### Mean nearest-neighbour distance and surface energy calculated for films with (010) faces

For 10 films with (010) faces, the mean nearest-neighbour distance and surface energy were calculated with PBEsol, using the unnamed plane-wave code. The results are given in the table below.

| crystal | crystal structure | film | mean nearest-neighbour distance (Å) | surface energy (J/m²) |
|---|---|---|---|---|
| Na3Ag2Cl5(010) | Immm | 11.0 Å | 2.7097 | 0.167 |
| Cd4PbS5(010) | C2/m | 5.8 Å | 2.6364 | 0.783 |
| LaAs2(010) | P2_1/c | 3.4 Å | 2.5744 | 0.831 |
| MgSi(010) | P-1 | 17.3 Å | 2.5640 | 0.803 |
| InS(010) | Pnnm | 21.4 Å | 2.5429 | 0.781 |
| Nb4As3P(010) | Cm | 6.8 Å | 2.5311 | 2.296 |
| Al2CuRh(010) | C2/m | 5.7 Å | 2.4847 | 1.805 |
| AlCu3(010) | P2_1/m | 5.4 Å | 2.4249 | 1.715 |
| Ti3SeS2(010) | Cm | 6.5 Å | 2.4079 | 1.724 |
| LiNb2O5(010) | Pmmn | 6.1 Å | 1.8967 | 1.021 |

The mean nearest-neighbour distance ranges from 1.8967 Å for LiNb2O5(010) to 2.7097 Å for Na3Ag2Cl5(010). The mean nearest-neighbour distance and the surface energy mostly move in opposite directions. A crystal with a larger mean nearest-neighbour distance usually has a lower surface energy.

Compare Nb4As3P(010) and LiNb2O5(010): the mean nearest-neighbour distance is larger for Nb4As3P(010) (2.5311 Å as opposed to 1.8967 Å), yet the surface energy of Nb4As3P(010) is higher, at 2.296 J/m² against 1.021 J/m². The mean nearest-neighbour distance of InS(010) (2.5429 Å) is close to that of Nb4As3P(010) (2.5311 Å), but the surface energy is clearly different, at 0.781 J/m² against 2.296 J/m².